Density of states near the Fermi level, change in volume per atom and distance to the site's neighbours of point defects in crystals that contain niobium

Here we look at 18 point defects in crystals that contain niobium. For each one, r2SCAN calculations in GPAW gave the density of states near the Fermi level, change in volume per atom and distance to the site's neighbours shown in the table.

| crystal | crystal structure | defect | DOS within 0.4 eV of the Fermi level (states/eV per atom) | change in volume (%) | mean distance to neighbours (Å) |
|---|---|---|---|---|---|
| Nb4AlC3 | P6_3/mmc | 16.7% Ga | 0.30 | -0.12 | 3.0079 |
| Nb3Al | Pm-3n | In-doped, cell of 32 atoms | 1.17 | 0.91 | 2.9719 |
| NbSi2 | P6_422 | 5.56% As | 0.30 | 0.54 | 2.8862 |
| Ta2NbIr | Heusler | 25% Pd | 0.60 | 0.54 | 2.8145 |
| Nb3AsP2 | Imm2 | 25% Pb | 0.32 | 2.32 | 2.7511 |
| TiTa2Nb3N6 | P3m1 | 16.7% Cl | 0.35 | 18.56 | 2.6786 |
| NbReSi | P-62m | 16.7% Ge | 0.57 | 1.47 | 2.5117 |
| HfNbWC3 | P3m1 | 16.7% N | 0.32 | -0.25 | 2.2945 |
| TiNbPb2O6 | Pmm2 | 16.7% N | 0.00 | 7.17 | 2.2938 |
| HfNb5N6 | P-6m2 | 16.7% O | 0.23 | 0.73 | 2.2916 |
| Nb2AsC | P6_3/mmc | 25% B | 0.30 | 0.86 | 2.2841 |
| Nb2CN | Imm2 | 25% B | 0.56 | 1.42 | 2.2712 |
| TaNbVC3 | P3m1 | Mo-doped, cell of 24 atoms | 0.38 | 1.20 | 2.1836 |
| Ti3NbC2 | Imm2 | 16.7% Ta | 0.61 | 0.09 | 2.1408 |
| Ti3NbN4 | Cmmm | 25% C | 0.35 | 1.59 | 2.1255 |
| NbSi5C6 | P3m1 | 16.7% B | 0.05 | 1.98 | 2.0765 |
| TaNbN2 | P-6 | 16.7% W | 0.18 | -0.39 | 1.9921 |
| NbH2 | fluorite | C-doped, cell of 24 atoms | 0.40 | 4.54 | 1.9863 |

Compare the density of states near the Fermi level and distance to the site's neighbours columns: no clear pattern links them. In-doped Nb3Al has the highest density of states near the Fermi level, 1.17 states/eV per atom, and TiNbPb2O6 with 16.7% N the lowest, 0.00 states/eV per atom.